## Calculated formation energy, density and volume per atom of crystals that contain tin

For 10 crystals that contain tin, we calculated the formation energy, density and volume per atom with PET-OMat-S, using UPET, and the results are collected in the table below. The mean atomic mass is included for reference and is obtained from the formula alone, not from the calculations.

\begin{tabular}{lrrrr}
\hline
crystal & formation energy (eV/atom) & density (g/cm³) & volume per atom (Å³) & mean atomic mass (u) \\
\hline
Zr5SnN8 (F-43m) & -1.306 & 5.9 & 13.760 & 49.1 \\
ZrRu2Sn (Heusler) & -0.573 & 10.1 & 16.926 & 103.0 \\
NiPtSn2 (P-3m1) & -0.436 & 10.7 & 19.121 & 122.8 \\
Cu2ZnSnS4 (Ama2) & -0.395 & 4.4 & 20.534 & 54.9 \\
Sn2TeSe (P4/mmm) & -0.340 & 6.1 & 30.385 & 111.0 \\
Si3GeSnPbN8 (Pm) & -0.250 & 5.5 & 12.878 & 42.5 \\
Mn6GeSn (P4/mmm) & 0.001 & 8.4 & 12.917 & 65.1 \\
Co3NiAu2Sn2 (Fmmm) & 0.059 & 12.2 & 14.708 & 108.4 \\
Ni2Cu3Ag4Sn3 (P3m1) & 0.092 & 9.2 & 16.393 & 91.3 \\
Si4Ge6SnPb (C2) & 0.126 & 4.9 & 24.915 & 72.8 \\
\hline
\end{tabular}

The data give no clear sign that the density depends on the formation energy in this set. The 3 crystals that contain germanium have a mean formation energy of −0.041 eV/atom, while the others average −0.414 eV/atom. Among these crystals, Si4Ge6SnPb has the highest formation energy at 0.126 eV/atom, while Zr5SnN8 has the lowest at −1.306 eV/atom.